Table 1 gives calculated values of band gaps for 9 crystals that contain phosphorus. The calculations used PBEsol+D3 and were run in GPAW 26.7.0. The geometries used here come from an earlier relaxation with r2SCAN+D3(BJ). The mean atomic mass is not a calculated result. It follows directly from the chemical formula.

\begin{tabular}{lrrr}
\hline
crystal & structure & band gap (eV) & mean atomic mass (u) \\
\hline
NaSbP2Se6 & C2 & 1.2 & 68.1 \\
AgSbP2Se6 & C2 & 1.0 & 76.5 \\
AuSbP2Se6 & C2 & 1.0 & 85.5 \\
CuSbP2Se6 & C2 & 0.8 & 72.1 \\
SiPCl & Cc & 0.7 & 31.5 \\
AlB5P3N3 & Amm2 & 0.5 & 18.0 \\
GaB5P3N3 & Amm2 & 0.5 & 21.6 \\
InB5P3N3 & Amm2 & 0.4 & 25.3 \\
Zn2PBr & P3m1 & 0.0 & 60.4 \\
\hline
\end{tabular}

The data show a tendency for the mean atomic mass and the band gap to move together. A crystal with a higher mean atomic mass mostly has a larger band gap. One exception concerns Zn2PBr and AlB5P3N3. Of the two, Zn2PBr has the higher mean atomic mass, at 60.4 u compared with 18.0 u. Its band gap of 0.0 eV is nevertheless smaller than the 0.5 eV found for AlB5P3N3. The 4 crystals that contain selenium have a mean band gap of 1.0 eV. The remaining crystals average 0.4 eV.